Here we have 8 crystals of space group Imm2 that contain indium, and for each one the lattice parameter a, band gap and formation energy were calculated with PBE, using ABINIT 10.8.3.

| crystal | a (Å) | band gap (eV) | formation energy (eV/atom) |
|---|---|---|---|
| AlGaInSb3 | 4.4956 | 0.000 | -0.1374 |
| CaAl2In2 | 4.3877 | 0.000 | -0.1448 |
| SrAl2In2 | 4.6322 | 0.000 | -0.2168 |
| Ga2InN3 | 3.3215 | 0.600 | -0.2410 |
| AlGaInAs3 | 4.1581 | 0.267 | -0.3408 |
| AlGaInP3 | 3.9931 | 1.342 | -0.4119 |
| In2TeS2 | 4.0598 | 0.000 | -0.4423 |
| In2S3 | 4.0054 | 0.763 | -0.5330 |

On the whole, the larger the band gap, the smaller the lattice parameter a, as a rule rather than without fail. An exception is AlGaInAs3: its band gap is larger than that of In2TeS2 (0.267 eV against 0.000 eV), yet its lattice parameter a is larger (4.1581 Å against 4.0598 Å). Take AlGaInP3 1.342 eV, AlGaInAs3 0.267 eV, AlGaInSb3 0.000 eV: only one element changes, down its group, and the band gap drops steadily along the way.